## Point defects in crystals that contain gold: distance to the site's neighbours and change in volume per atom

For 8 point defects in crystals that contain gold, the distance to the site's neighbours and change in volume per atom were calculated in UPET at the PET-OMat-S level and are listed in the table.

\begin{tabular}{lrrrr}
\hline
crystal & crystal structure & defect & mean distance to neighbours (Å) & change in volume (\%) \\
\hline
Cu3Ag3Au2 & P4mm & Cd-doped, cell of 32 atoms & 2.807 & 0.554 \\
AuPd & R-3m & Hg-doped, cell of 32 atoms & 2.883 & 0.550 \\
Li2AuGe & F-43m & Ag-doped, cell of 32 atoms & 2.723 & 0.185 \\
LuInAu2 & Heusler & Zn-doped, cell of 32 atoms & 3.001 & -0.082 \\
AlAuO2 & R-3m & N-doped, cell of 28 atoms & 1.944 & -0.186 \\
NbAu2 & P6/mmm & 5.56\% Pt & 2.861 & -0.382 \\
CuAu3Sn4 & P-3m1 & As-doped, cell of 32 atoms & 2.801 & -0.672 \\
Au & fcc & 6.25\% Co & 2.877 & -1.892 \\
\hline
\end{tabular}

No clear trend connects the change in volume per atom with the distance to the site's neighbours here. Across the table the change in volume per atom ranges from -1.892 % for Au with 6.25% Co to 0.554 % for Cd-doped Cu3Ag3Au2.